# Maximum atomic spin moment, band gap and formation energy across crystals that contain fluorine

For each of 9 crystals that contain fluorine, the table shows the maximum atomic spin moment, band gap and formation energy. These are calculated values (PBEsol, Quantum ESPRESSO).

\begin{tabular}{lrrrr}
\hline
crystal & structure & max. spin moment of an atom (μB) & band gap (eV) & formation energy (eV/atom) \\
\hline
MgZn2CoF8 & P-1 & 2.56 & 0.332 & -2.435 \\
Li2MnF4 & Cmmm & 4.07 & 1.963 & -2.637 \\
VF2 & fluorite & 2.37 & 0.000 & -2.162 \\
Li2MnF6 & P4\_2/mnm & 2.38 & 2.297 & -2.689 \\
InRuF4 & P-43m & 2.38 & 0.000 & -1.193 \\
Mn3CuF8 & P2/m & 4.10 & 0.000 & -2.102 \\
Mg3CoF8 & C2/m & 2.56 & 0.323 & -3.058 \\
Mg2ZnCoF8 & P-1 & 2.55 & 0.330 & -2.747 \\
Mn2PF & R-3m & 3.26 & 0.000 & -0.580 \\
\hline
\end{tabular}

- Mn2PF has the highest formation energy in the table, at -0.580 eV/atom. Mg3CoF8 has the lowest formation energy, at -3.058 eV/atom.
- Ordering the crystals by rising formation energy puts them roughly in order of falling band gap.
- The tendency does not hold for Li2MnF4 and Mg3CoF8. With -2.637 eV/atom, Li2MnF4 has a higher formation energy than Mg3CoF8 (-3.058 eV/atom), while its band gap, 1.963 eV, is larger than that of Mg3CoF8 (0.323 eV).